# Basal-plane thermal expansion coefficient at 300 K, longitudinal speed of sound and Grüneisen parameter of crystals of space group P-3m1

PBEsol calculations in VASP 6.6.1 give the basal-plane thermal expansion coefficient at 300 K, longitudinal speed of sound and Grüneisen parameter of the 8 crystals of space group P-3m1 listed here.

```
crystal   basal-plane thermal expansion coefficient at 300 K (×10⁻⁶/K)  longitudinal speed of sound (km/s)  Grüneisen parameter at 300 K
InAuPd2                                                           24.3                                3.81                          2.70
SrCd2As2                                                          12.2                                3.90                          1.44
CaMg2As2                                                          11.7                                5.49                          1.30
SrZn2P2                                                           11.1                                5.28                          1.39
CaZn2P2                                                           10.8                                5.79                          1.39
ZrTaN2                                                             9.1                                7.10                          1.87
Sc2GaN3                                                            8.8                                8.40                          1.98
CaMg2N2                                                            8.4                                8.43                          1.49
```

Sorting by basal-plane thermal expansion coefficient at 300 K leaves the Grüneisen parameter without any clear pattern.